Computed density, Fermi velocity and density of states near the Fermi level of crystals of three elements

Below are 12 crystals of three elements with their density, Fermi velocity and density of states near the Fermi level. The values were calculated with PBEsol, using VASP.

```
crystal            density (g/cm³)  mean Fermi velocity (×10⁵ m/s)  DOS within 0.2 eV of the Fermi level (states/eV per atom)
SnBiF (P-6m2)                  9.0                             7.1                                                        0.5
NiAg2Sn (F-43m)               10.1                             8.0                                                        0.4
MnInPd2 (Heusler)             10.1                             7.0                                                        0.5
VGe2Sb (R3m)                   6.9                             2.5                                                        0.8
HfTaN2 (R3m)                  11.7                             5.2                                                        0.4
MgScAu2 (Heusler)             10.7                             7.4                                                        0.5
GaTlTe2 (P4/mmm)               7.6                             5.1                                                        0.6
MnAg2Si (Heusler)              8.0                             6.6                                                        0.3
SrTiI2 (P-3m1)                 5.9                             2.2                                                        0.8
FeNiB2 (Amm2)                  7.3                             3.0                                                        0.5
LuIn2Ge (P4/mmm)               9.2                             7.6                                                        0.4
Ti2SeS (Imm2)                  5.6                             2.5                                                        0.2
```

- In most cases, the crystal with the higher Fermi velocity also has the higher density.
- Not every pair follows the tendency. LuIn2Ge has a higher Fermi velocity than HfTaN2 (7.6 ×10⁵ m/s against 5.2 ×10⁵ m/s), yet its density of 9.2 g/cm³ is lower than the 11.7 g/cm³ of HfTaN2.
- Of the crystals in the table, HfTaN2 has the highest density, 11.7 g/cm³, and Ti2SeS the lowest density, 5.6 g/cm³.